# A computational survey of mean nearest-neighbour distance and formation energy in crystals that contain tantalum

I calculated the mean nearest-neighbour distance and formation energy of 13 crystals that contain tantalum with HSE06 in the unnamed code and list the results in the table below.

| crystal | structure | mean nearest-neighbour distance (Å) | formation energy (eV/atom) |
|---|---|---|---|
| TaVO5 | P-1 | 1.78 | -2.5706 |
| LiTaNbAgO6 | R3 | 1.97 | -2.3457 |
| Lu2TaN3O | Immm | 2.04 | -1.7110 |
| Ta2VCN2 | Pm | 2.05 | -0.8506 |
| TiTaNb2C4 | P3m1 | 2.10 | -0.2438 |
| HfTi2TaN4 | Pmm2 | 2.15 | -1.5698 |
| Ta7NbN8 | P-6m2 | 2.20 | -1.2105 |
| TaV2 | cubic Laves | 2.65 | -0.1691 |
| ZrHfTa2Si2 | Fmm2 | 2.66 | -0.7511 |
| TaPd3Rh5 | Imm2 | 2.68 | -0.3067 |
| HfTaSi | P4/nmm | 2.72 | -0.7365 |
| TaMo3 | Fm-3m | 2.75 | -0.1202 |
| ZrTa8Nb | P-1 | 2.84 | 0.0581 |

As a rule, though not without exceptions, the crystals with a larger mean nearest-neighbour distance are also those whose formation energy is higher. Compare ZrHfTa2Si2 and TiTaNb2C4. The mean nearest-neighbour distance of ZrHfTa2Si2 is larger (2.66 Å against 2.10 Å), but its formation energy is lower (-0.7511 eV/atom against -0.2438 eV/atom), contrary to the tendency. I find the largest mean nearest-neighbour distance for ZrTa8Nb and the smallest for TaVO5, at 2.84 Å and 1.78 Å respectively.